This table gives calculated values of transverse speed of sound and elastic constant C11 for 19 crystals of four elements. The calculations were done with MACE-MPA-0 in MACE 0.3.16.

| crystal | transverse speed of sound (km/s) | C11 (GPa) |
|---|---|---|
| Zr2HfTaN4 (P-6m2) | 3.742 | 494.0 |
| TiIr3Ru3Mo (P4mm) | 3.308 | 476.2 |
| Zr2Ti2MoC5 (R3m) | 5.105 | 454.8 |
| Ta2NbVC2 (P3m1) | 3.162 | 451.3 |
| Nb2VCN2 (P-3m1) | 4.231 | 444.6 |
| Zr3HfCr2N6 (P-3m1) | 3.723 | 357.6 |
| Hf8BN3O4 (R-3m) | 2.590 | 336.4 |
| BaCaSn2O6 (Fm-3m) | 3.761 | 268.4 |
| BaCaSn2O6 (P4/mmm) | 3.642 | 262.8 |
| MnFeNiPt (R3m) | 2.284 | 242.0 |
| K2La2Si3O10 (I4/mmm) | 3.869 | 236.6 |
| HfAlCoRh (P4mm) | 2.267 | 233.1 |
| BaBiAsO6 (P312) | 2.378 | 177.6 |
| Ba2MgTeO6 (Fm-3m) | 3.183 | 157.8 |
| HfZn4SiO8 (I-4) | 2.246 | 119.9 |
| ZrHfSi2S8 (I-4m2) | 2.751 | 104.2 |
| Ba2ScNbSe6 (Fm-3m) | 1.667 | 80.0 |
| AlAgSiS4 (I-4) | 2.400 | 58.9 |
| Mg3Si2GeAs6 (P31m) | 1.927 | 53.4 |

As a rule, crystals with a higher transverse speed of sound also have a higher elastic constant C11, though there are exceptions. Not every pair follows this. The elastic constant C11 of K2La2Si3O10 (236.6 GPa) is lower than that of Ta2NbVC2 (451.3 GPa), even though K2La2Si3O10 has a higher transverse speed of sound, 3.869 km/s against 3.162 km/s. Two crystals can share nearly the same transverse speed of sound and still differ in elastic constant C11: Ta2NbVC2 has 3.162 km/s and 451.3 GPa, while Ba2MgTeO6 has 3.183 km/s and 157.8 GPa.